Calculated values of the density, volume per atom, static permittivity and formation energy are presented for 11 crystals of three elements. The calculations were carried out with the unnamed code at the r2SCAN level.

| crystal | density (g/cm³) | volume per atom (Å³) | static relative permittivity | formation energy (eV/atom) |
|---|---|---|---|---|
| MgZnS2 (R3m) | 3.0 | 21.1 | 7.5 | -1.317 |
| B4AsP3 (R3m) | 3.6 | 12.2 | 9.0 | -0.375 |
| Li2GeF6 (P321) | 3.6 | 10.3 | 6.3 | -2.965 |
| Li2SnF6 (P321) | 4.0 | 11.3 | 6.7 | -2.961 |
| Zn6SeS5 (P31m) | 4.4 | 20.1 | 8.6 | -0.966 |
| LiNbO3 (R3c) | 4.6 | 10.6 | 34.3 | -2.798 |
| ZnSiAs2 (I-42d) | 4.7 | 21.5 | 12.6 | -0.283 |
| ScNbO4 (I4_1/a) | 5.1 | 10.9 | 32.8 | -3.337 |
| ThTi2O6 (C2/m) | 6.1 | 12.9 | 31.0 | -3.621 |
| Zr3SnO8 (I-42m) | 6.3 | 11.4 | 66.0 | -3.224 |
| ThZr2O6 (C2/m) | 6.4 | 14.7 | 18.1 | -3.826 |

The static permittivity is highest for Zr3SnO8, at 66.0, and lowest for Li2GeF6, at 6.3. In broad terms, the density tends to be higher where the static permittivity is higher. LiNbO3 and ThZr2O6 run counter to this tendency. The static permittivity of LiNbO3 (34.3) exceeds that of ThZr2O6 (18.1), whereas the density of LiNbO3 (4.6 g/cm³) is lower than that of ThZr2O6 (6.4 g/cm³). The mean static permittivity is 36.4 for the 5 crystals that contain oxygen and 8.4 for all others.